Using VASP at the r2SCAN level, we have calculated the band gap, effective electron mass and mean nearest-neighbour distance of 14 crystals of four elements, and the table below sets them side by side. The column for the mean atomic mass requires no calculation, as it is given by the formula of each crystal.

| crystal | mean atomic mass (u) | band gap (eV) | electron mass (mₑ) | mean nearest-neighbour distance (Å) |
|---|---|---|---|---|
| NaLaSi2O6 (P4/mmm) | 31 | 4.0 | 0.375 | 1.9341 |
| HfSiGe2O8 (Pmmm) | 40 | 2.2 | 0.382 | 1.8700 |
| AlGa3Ag4Se8 (C2) | 81 | 1.0 | 0.114 | 2.4710 |
| NaLiNb2Se6 (Amm2) | 69 | 1.0 | 0.735 | 2.4708 |
| CaSn2PbO6 (Pmm2) | 58 | 2.2 | 0.276 | 2.1219 |
| ZnAg2GeS4 (I-42m) | 60 | 1.0 | 0.176 | 2.3296 |
| Hf2SiGeO8 (Cmmm) | 49 | 2.2 | 0.438 | 1.8671 |
| YSc2In2N5 (R-3m) | 48 | 1.1 | 0.403 | 2.3075 |
| Li4ZrTiO6 (C2) | 22 | 3.4 | 1.095 | 2.0104 |
| AlTlAsP (R3m) | 84 | 0.5 | 0.047 | 2.4821 |
| Zn2GeSnO6 (C2/m) | 42 | 2.1 | 0.247 | 1.9131 |
| Al3InSbP3 (Pmm2) | 51 | 1.2 | 0.301 | 2.4482 |
| Zr2AlAgO6 (Pmm2) | 41 | 2.1 | 0.498 | 1.9886 |
| Mg2SiGeN4 (P2_1) | 26 | 4.1 | 0.317 | 1.8486 |

The table suggests that the band gap generally runs against the mean atomic mass: crystals whose mean atomic mass is higher mostly have a band gap that is smaller. The tendency does not hold for CaSn2PbO6 and YSc2In2N5. With a higher mean atomic mass (58 u against 48 u), CaSn2PbO6 still has a larger band gap (2.2 eV against 1.1 eV).